# Tantalum-doped crystals and their computed change in volume per atom and maximum gap near the Fermi level

I calculated the change in volume per atom and maximum gap near the Fermi level of 8 tantalum-doped crystals with r2SCAN, using the unnamed plane-wave code, and put the results in the table below.

```
crystal    crystal structure                      defect  change in volume (%)  max. gap near the Fermi level (eV)
LiNbO3                   R-3  Ta-doped, cell of 40 atoms                 0.000                                4.44
Ba3Nb2O8                R-3m  Ta-doped, cell of 26 atoms                 0.114                                5.26
Hf2SiGeO8              I-4m2  Ta-doped, cell of 48 atoms                 1.519                                4.39
CaF2                fluorite  Ta-doped, cell of 24 atoms                −1.377                                6.72
Mg3WN4                Pmn2_1  Ta-doped, cell of 32 atoms                 0.715                                3.90
Bi2SeO2               I4/mmm  Ta-doped, cell of 25 atoms                 4.882                                1.28
Sr3V2O8                 R-3m  Ta-doped, cell of 26 atoms                 3.037                                4.13
LaNbO4                I4_1/a  Ta-doped, cell of 48 atoms                 0.003                                4.68
```

In general, the change in volume per atom goes down as the maximum gap near the Fermi level goes up. Where the maximum gap near the Fermi level is larger, the change in volume per atom tends to be smaller. One case that doesn't fit is Ta-doped Ba3Nb2O8 compared with Ta-doped LiNbO3. The maximum gap near the Fermi level of Ta-doped Ba3Nb2O8 is 5.26 eV and that of Ta-doped LiNbO3 is 4.44 eV, but the change in volume per atom of Ta-doped Ba3Nb2O8 (0.114 %) is larger than the 0.000 % of Ta-doped LiNbO3. Of all the entries, Ta-doped CaF2 comes out with the largest maximum gap near the Fermi level (6.72 eV), while the smallest maximum gap near the Fermi level belongs to Ta-doped Bi2SeO2 (1.28 eV).